### Computed effective electron mass, effective hole mass and minimum direct gap for crystals that contain aluminium

The table lists the effective electron mass, effective hole mass and minimum direct gap of 8 crystals that contain aluminium, calculated with LDA in Quantum ESPRESSO 7.5. The calculations used structures relaxed beforehand with PBEsol. No calculation was needed for the mean atomic mass, which followed from the formula. Whether every crystal listed here can be synthesised was not established by the calculations. Some are known only as hypothetical structures.

| crystal | electron mass (mₑ) | mean atomic mass (u) | hole mass (mₑ) | minimum direct gap (eV) |
|---|---|---|---|---|
| Al2SbAs (F-43m) | 0.1 | 62.7 | 0.2 | 0.36 |
| AlGa2In3N6 (P31m) | 0.1 | 49.6 | 0.3 | 0.58 |
| Sc3Al2InN6 (P3m1) | 0.3 | 32.3 | 0.6 | 1.68 |
| YAlIn2N4 (P3m1) | 0.1 | 50.2 | 0.7 | 0.85 |
| LaYAl2O6 (I-42m) | 0.6 | 37.8 | 1.1 | 3.60 |
| Al2InB3N6 (P3m1) | 1.0 | 23.8 | 1.2 | 0.73 |
| Sc2AlGaO6 (R3) | 2.4 | 28.3 | 1.6 | 4.43 |
| AlGaIn2O6 (P-6m2) | 0.2 | 42.2 | 1.8 | 2.12 |

Of all entries, AlGaIn2O6 gave the largest effective hole mass (1.8 mₑ) and Al2SbAs the smallest (0.2 mₑ). Crystals with a larger minimum direct gap mostly had a larger effective hole mass as well. An exception appeared between Sc3Al2InN6 and Al2InB3N6. The minimum direct gap was 1.68 eV for Sc3Al2InN6 and 0.73 eV for Al2InB3N6, but the effective hole mass was 0.6 mₑ and 1.2 mₑ, so the effective hole mass of Sc3Al2InN6 was smaller. The mean effective hole mass was 1.5 mₑ for the 3 crystals that contain oxygen and 0.6 mₑ for all other entries.